## Computed values of volume per atom, band gap and density for crystals of space group C2/m that contain sulfur

The table below lists the volume per atom, band gap and density of 10 crystals of space group C2/m that contain sulfur, all calculated with rVV10 in the unnamed code.

```
crystal     volume per atom (Å³)  band gap (eV)  density (g/cm³)
HfSn2Se2S4                  24.8           0.00            5.218
Pt2MoS6                     20.4           0.00            6.128
ZrSn2Se2S4                  24.9           0.00            4.553
SiSCl2                      22.9           0.00            2.379
HfTaNb2S8                   20.5           0.00            5.404
SbS2                        24.3           0.71            4.231
PS2                         21.0           0.80            2.503
AsS2                        22.3           0.95            3.454
BiS2                        25.0           0.97            6.047
PdGeS3                      22.0           0.98            4.151
```

- If you compare the band gap with the density crystal by crystal, no clear trend appears.
- A similar density does not guarantee a similar band gap. Pt2MoS6 has 6.128 g/cm³ and BiS2 has 6.047 g/cm³, yet their band gap values are 0.00 eV and 0.97 eV.
- Compare PS2 0.80 eV, AsS2 0.95 eV, SbS2 0.71 eV, BiS2 0.97 eV. These crystals differ in one element only, taken from successive periods of the same group, yet the band gap does not move steadily one way.